# Crystals that contain magnesium: Poisson's ratio, elastic constant C12 and volume per atom

Below are PBE results for 6 crystals that contain magnesium. The calculations were run in VASP and give the Poisson's ratio, elastic constant C12 and volume per atom of each crystal.

\begin{tabular}{lrrr}
\hline
crystal & Poisson's ratio & C12 (GPa) & volume per atom (Å³) \\
\hline
MgCdAg2 (Heusler) & 0.37 & 67.60 & 18.9 \\
Mg2ZnCdO4 (P3m1) & 0.36 & 84.25 & 13.4 \\
MgCdS2 (R3m) & 0.35 & 42.33 & 24.6 \\
Mg2PbO4 (spinel) & 0.32 & 108.23 & 12.3 \\
MgSiO3 (R32) & 0.25 & 144.11 & 8.9 \\
NaMgAs (P6\_3/mmc) & 0.23 & 42.68 & 23.2 \\
\hline
\end{tabular}

The volume per atom of MgCdS2 is the largest in this set, at 24.6 Å³. At the other end, MgSiO3 has a volume per atom of 8.9 Å³. The ranking by volume per atom is the exact reverse of the ranking by elastic constant C12. Splitting the table helps here. The 3 crystals that contain oxygen average 11.5 Å³ in volume per atom, and the rest average 22.2 Å³.